### Calculated minimum optical phonon frequency, formation energy, mean nearest-neighbour distance and density for crystals of three elements

The table below lists the minimum optical phonon frequency, formation energy, mean nearest-neighbour distance and density of 9 crystals of three elements, calculated with PET-MAD-S 1.6 in UPET 0.3.1.

| crystal | min. optical phonon at Γ (cm⁻¹) | formation energy (eV/atom) | mean nearest-neighbour distance (Å) | density (g/cm³) |
|---|---|---|---|---|
| Cu6SeC (P-6m2) | -292 | 0.5364 | 2.1620 | 7.6 |
| InCu2N (Cmcm) | -64 | 0.3780 | 2.0796 | 6.4 |
| Al2CuAg2 (Immm) | 68 | 0.0071 | 2.6485 | 7.2 |
| AlCu2Au (F-43m) | 113 | -0.2105 | 2.6102 | 10.6 |
| CaLiGa2 (F-43m) | 121 | -0.3222 | 2.9057 | 4.1 |
| Ge2PbS3 (P-3m1) | -107 | -0.3266 | 2.7744 | 5.6 |
| Hf2TiSi3 (P-3m1) | 109 | -0.5505 | 2.5946 | 7.6 |
| ZnSiN2 (Ima2) | -230 | -0.5799 | 1.7710 | 4.3 |
| Zn3CdF8 (Pm-3m) | -204 | -2.4664 | 2.1915 | 5.8 |

Of the crystals in the table, CaLiGa2 has the highest minimum optical phonon frequency (121 cm⁻¹) and Cu6SeC the lowest minimum optical phonon frequency (-292 cm⁻¹). There is a general tendency for the minimum optical phonon frequency to rise with the mean nearest-neighbour distance: a larger mean nearest-neighbour distance mostly goes with a higher minimum optical phonon frequency. Ge2PbS3 and Hf2TiSi3 go against this tendency. The mean nearest-neighbour distance is larger for Ge2PbS3 (2.7744 Å) than for Hf2TiSi3 (2.5946 Å), whereas the minimum optical phonon frequency of Ge2PbS3, -107 cm⁻¹, is lower than that of Hf2TiSi3, 109 cm⁻¹.

Any negative entries in the phonon table should be read as imaginary frequencies. Where one appears, the structure is not stable in the form given.